### Calculated elastic constant C11 and elastic constant C13 for crystals of space group I-42d

The table holds calculated elastic constant C11 and elastic constant C13 for 12 crystals of space group I-42d. All runs used PBEsol in VASP.

\begin{tabular}{lrr}
\hline
crystal & C11 (GPa) & C13 (GPa) \\
\hline
MgGeN2 & 246.6 & 137.0 \\
GaInN2 & 220.4 & 131.1 \\
BSi2As & 197.5 & 70.4 \\
ZnGeP2 & 130.2 & 60.1 \\
SrSiAs2 & 114.7 & 31.2 \\
Mg2GeO4 & 95.7 & 52.2 \\
SiO2 & 82.0 & 13.1 \\
InCuSe2 & 80.5 & 54.1 \\
CdPbP2 & 77.4 & 46.4 \\
NaAlTe2 & 48.1 & 20.2 \\
NaGaTe2 & 46.3 & 19.8 \\
LiTlSe2 & 36.7 & 27.2 \\
\hline
\end{tabular}

Where the elastic constant C11 is higher, the elastic constant C13 is usually higher too. I note an exception in SrSiAs2 and InCuSe2. The elastic constant C11 is 114.7 GPa for SrSiAs2 and 80.5 GPa for InCuSe2, and the elastic constant C13 is 31.2 GPa and 54.1 GPa, so the elastic constant C13 of SrSiAs2 is lower. For elastic constant C13, the range runs from 13.1 GPa for SiO2 up to 137.0 GPa for MgGeN2.